## Summary of effective electron mass, formation energy and band gap in crystals that contain oxygen

Below are 9 crystals that contain oxygen with their effective electron mass, formation energy and band gap, all computed at the LDA level using CP2K 2026.2. Not all of these crystals are necessarily possible to make, since some exist only on paper, and calculations of this kind cannot decide this.

```
crystal    structure  electron mass (mₑ)  formation energy (eV/atom)  band gap (eV)
MgGeO3           R-3               0.332                     -2.4005           4.12
GaPO4           Pnma               0.440                     -2.3363           3.84
Na4SeSO8        F222               0.681                     -1.7589           3.64
ScInSi2O7         C2               0.546                     -3.0036           3.59
ScAlIn2O6         Cm               0.309                     -2.5847           2.23
GaInO3           R32               0.183                     -1.9277           1.64
SnO2          P3_221               0.270                     -1.4607           1.56
GaInCu2O4       R-3m               0.463                     -1.3607           0.42
MgSn5O6         P4mm               0.352                     -1.5279           0.34
```

In this set, the formation energy is highest for GaInCu2O4 (-1.3607 eV/atom) and lowest for ScInSi2O7 (-3.0036 eV/atom). Broadly, a larger band gap goes with a lower formation energy in this set.

MgGeO3 runs against this trend: its band gap is larger than that of ScInSi2O7 (4.12 eV against 3.59 eV), yet its formation energy, at -2.4005 eV/atom, is higher than the -3.0036 eV/atom of ScInSi2O7. For Na4SeSO8 and ScInSi2O7, the band gap barely differs (3.64 eV, 3.59 eV), while the formation energy does (-1.7589 eV/atom, -3.0036 eV/atom).